Here you find 13 point defects in crystals that contain arsenic, each with its change in volume per atom and distance to the site's neighbours. These numbers come from r2SCAN calculations run in the unnamed code.

| crystal | crystal structure | defect | change in volume (%) | mean distance to neighbours (Å) |
|---|---|---|---|---|
| Al5GaAs3P2N | Cm | Sn-doped, cell of 36 atoms | 2.331 | 2.567 |
| Ga3Sb2As | I-4m2 | 20% Se | 1.401 | 2.633 |
| Zn2Sn2Sb3As | C2 | Pb-doped, cell of 32 atoms | 0.710 | 2.858 |
| GaIn2Sb2As | Cm | Mg-doped, cell of 36 atoms | 0.679 | 2.715 |
| Ga2InAs3 | Cm | Si-doped, +0.8% biaxial strain in the (10-10) plane, cell of 24 atoms | 0.525 | 2.445 |
| ScIrAs | P-62m | 16.7% S | 0.168 | 2.621 |
| In5As2P3 | Cm | 16.7% Si | −0.179 | 2.567 |
| ZnGeAs2 | I-42d | Si-doped, cell of 40 atoms | −0.484 | 2.373 |
| CdGeAs2 | I-42d | Ag-doped, cell of 40 atoms | −0.526 | 2.565 |
| RbSn2AsBr2 | P-6m2 | Se-doped, cell of 24 atoms | −0.704 | 3.272 |
| In7Sb3As4 | C2 | Ge-doped, cell of 28 atoms | −1.728 | 2.629 |
| Ga2In3As5 | R3m | Zn-doped, cell of 30 atoms | −1.896 | 2.446 |
| SrCd2AsP | P4mm | 25% Ag | −2.417 | 2.891 |

For these crystals, the change in volume per atom and the distance to the site's neighbours appear to be unrelated. The largest change in volume per atom in the table belongs to Sn-doped Al5GaAs3P2N, with 2.331 %, and the smallest to SrCd2AsP with 25% Ag, with −2.417 %.